Calculations with PBE in the unnamed code were carried out for 8 crystals of space group P3m1, and the resulting maximum zone-centre phonon frequency without LO shift and minimum optical phonon frequency are tabulated below. No calculation is needed for the mean atomic mass, which is determined by the formula of each crystal.

```
crystal,"max. phonon at Γ, no LO shift (cm⁻¹)",mean atomic mass (u),min. optical phonon at Γ (cm⁻¹)
Ba3SiSe,215.37,104,24.2
Sr3SiSe,249.18,74,40.5
CoCuSbP,288.04,69,69.4
Zn3CdSe2S2,304.39,66,35.5
Ca3SiSe,320.96,45,70.7
Al3NiPt,368.31,67,141.8
Ga5In3N8,681.22,50,43.9
SiC,886.82,20,181.7
```

The maximum zone-centre phonon frequency without LO shift and the minimum optical phonon frequency are seen to rise together in most cases, so that crystals with a higher maximum zone-centre phonon frequency without LO shift tend to show a higher minimum optical phonon frequency. The trend does not hold for Ga5In3N8 and Ca3SiSe: although Ga5In3N8 has the higher maximum zone-centre phonon frequency without LO shift of the two (681.22 cm⁻¹ against 320.96 cm⁻¹), its minimum optical phonon frequency of 43.9 cm⁻¹ is lower than the 70.7 cm⁻¹ of Ca3SiSe. For the 4 crystals that contain selenium, the minimum optical phonon frequency averages 42.7 cm⁻¹. The remaining crystals average 109.2 cm⁻¹. The minimum optical phonon frequency ranges from 24.2 cm⁻¹ for Ba3SiSe to 181.7 cm⁻¹ for SiC. The series Ca3SiSe 70.7 cm⁻¹, Sr3SiSe 40.5 cm⁻¹, Ba3SiSe 24.2 cm⁻¹ may be considered. A single element is replaced by the next one down its group each time, and the minimum optical phonon frequency is found to decrease at every step.